The table below lists the formation energy, shear modulus, elastic constant C33 and elastic constant C13 of 19 crystals of three elements, calculated with SevenNet-l3i5 in SevenNet.

```
crystal    structure  formation energy (eV/atom)  shear modulus (GPa)  C33 (GPa)  C13 (GPa)
ZnCuTe2         P3m1                     -0.2182                 9.29       75.1      32.57
ZnSnAs2        I-42d                     -0.1952                17.91       68.7      40.49
InAgO         P4/mmm                     -0.2264                11.92      117.1      44.93
CaZn2Ga2      P4/nmm                     -0.3504                14.99       89.7      49.18
Cu3AuSn4       P-3m1                     -0.0601                18.26      110.8      58.47
GdGaO3           R3c                     -2.6247                62.51      140.2      70.78
ScHf3Al12       P4mm                     -0.4243                31.88      140.6      71.63
MgBi2O6     P4_2/mnm                     -1.2385                51.63      241.2      81.51
NbMnFe4        P-6m2                     -0.0752                73.83      280.2      81.90
CdCu2O3         P3m1                     -0.5482                11.42      141.3      84.47
GaFe6Sn        P-6m2                     -0.0906                43.69      216.2      87.76
GeSn2N4        I-42d                      0.1973                63.78      206.1      89.77
Pd4GePb        P-6m2                     -0.3067                12.64      182.9      97.96
Ni2AuSn        P-6m2                     -0.0011                22.71      188.2     113.08
LuGaO3        P6_3cm                     -2.8007                78.80      306.3     137.24
HfSi4C5          I-4                     -0.2287                91.08      261.1     153.80
PdPtSi         P-62m                     -0.7043                27.94      199.2     162.18
Ta2Co9W        P-3m1                     -0.2176               104.15      438.1     184.96
VW4N5           I4/m                     -0.2135                49.09      466.0     263.18
```

At 0.1973 eV/atom, GeSn2N4 has the highest formation energy in the table, and LuGaO3, at -2.8007 eV/atom, has the lowest. For the crystals listed, the elastic constant C13 varies without any clear dependence on the formation energy.